A comparison of volume per atom and formation energy in crystals of space group Imma that contain carbon

The table below lists the volume per atom and formation energy of 10 crystals of space group Imma that contain carbon, calculated with PBE in VASP 6.6.1.

| crystal | volume per atom (Å³) | formation energy (eV/atom) |
|---|---|---|
| Si5C2 | 19.08 | 0.31 |
| MnSi12C2 | 14.64 | 0.33 |
| HfNbC2 | 11.85 | -0.83 |
| Hf2TaNbC4 | 11.83 | -0.85 |
| HfWC2 | 11.34 | -0.46 |
| Nb2CN | 11.05 | -0.83 |
| TaWC2 | 10.86 | -0.20 |
| NbVC2 | 10.22 | -0.50 |
| MnB12C2 | 7.27 | -0.05 |
| MnB8C6 | 7.00 | 0.48 |

Si5C2 shows the largest volume per atom in the set, 19.08 Å³, while the smallest volume per atom, 7.00 Å³, is found for MnB8C6. Taken across the table, volume per atom and formation energy vary without any evident pattern between them. Although Nb2CN and TaWC2 are close in volume per atom, at 11.05 Å³ and 10.86 Å³, their formation energy differs markedly, being -0.83 eV/atom and -0.20 eV/atom respectively.